# Crystals of two elements: mean nearest-neighbour distance and electronic permittivity

The table below gives mean nearest-neighbour distance and electronic permittivity for 6 crystals of two elements, calculated with PBEsol using VASP. The column with the mean atomic mass was not calculated. It is simply worked out from the chemical formula.

| crystal | structure | mean nearest-neighbour distance (Å) | electronic relative permittivity | mean atomic mass (u) |
|---|---|---|---|---|
| Cs2S | P6_3/mmc | 3.48 | 4.53 | 99.29 |
| ScAs | zinc blende | 2.62 | 8.80 | 59.94 |
| SrS2 | I4/mcm | 2.42 | 5.78 | 50.58 |
| BeF2 | fluorite | 1.96 | 2.56 | 15.67 |
| Al2O3 | I4/mmm | 1.77 | 2.72 | 20.39 |
| SiC5 | P3m1 | 1.58 | 6.95 | 14.69 |

Of the crystals listed, Cs2S has the largest mean nearest-neighbour distance (3.48 Å) and SiC5 the smallest (1.58 Å). Across the table, a higher mean atomic mass tends to go with a larger mean nearest-neighbour distance. Al2O3 and BeF2 go against this tendency. Al2O3 has the higher mean atomic mass of the two (20.39 u against 15.67 u), yet its mean nearest-neighbour distance (1.77 Å) is smaller than that of BeF2 (1.96 Å).